# Crystals of four elements, with calculated density of states near the Fermi level and Fermi velocity

The following 15 crystals of four elements were calculated with r2SCAN in Quantum ESPRESSO 7.5, and the table reports their density of states near the Fermi level and Fermi velocity. The geometries were taken from an earlier relaxation performed with PBEsol. Of the quantities listed, the mean atomic mass is the one determined by the formula and not by the calculations.

| crystal | mean atomic mass (u) | DOS within 0.2 eV of the Fermi level (states/eV per atom) | mean Fermi velocity (×10⁵ m/s) |
|---|---|---|---|
| HfNbCN (P4/mmm) | 74 | 0.335 | 8.36 |
| ZrNbCN (P4/mmm) | 53 | 0.348 | 8.13 |
| ScAlCdAu (F-43m) | 95 | 0.304 | 7.96 |
| NbCoIrRu (Pmmm) | 111 | 0.733 | 4.42 |
| NbCoNiIr (Pmmm) | 101 | 0.343 | 4.30 |
| FeCoNiPd (Pmmm) | 70 | 0.526 | 4.20 |
| FeCoNiPt (Pmmm) | 92 | 0.573 | 4.08 |
| ScZrTaV (Pmm2) | 92 | 0.959 | 3.29 |
| TiVCN (P3m1) | 31 | 0.411 | 3.07 |
| TiRuCN (P3m1) | 44 | 0.437 | 3.05 |
| TaVCN (P3m1) | 64 | 0.650 | 2.92 |
| NbVCN (P3m1) | 42 | 0.623 | 2.90 |
| TiTaCN (P3m1) | 64 | 0.658 | 2.64 |
| ScMnCoMo (P4mm) | 64 | 1.177 | 2.00 |
| MgCuNF (P3m1) | 30 | 1.110 | 1.26 |

The Fermi velocity is highest for HfNbCN and lowest for MgCuNF, with values of 8.36 ×10⁵ m/s and 1.26 ×10⁵ m/s respectively. The Fermi velocities and densities of states near the Fermi level broadly run against each other: where the Fermi velocity is higher, the density of states near the Fermi level is mostly lower. One departure concerns NbCoIrRu and TiRuCN. The Fermi velocity is 4.42 ×10⁵ m/s for NbCoIrRu and 3.05 ×10⁵ m/s for TiRuCN, while the density of states near the Fermi level is 0.733 states/eV per atom and 0.437 states/eV per atom respectively, so the density of states near the Fermi level of NbCoIrRu is higher despite the higher Fermi velocity. The 5 crystals that contain niobium have a mean Fermi velocity of 5.62 ×10⁵ m/s, compared with 3.45 ×10⁵ m/s for the others.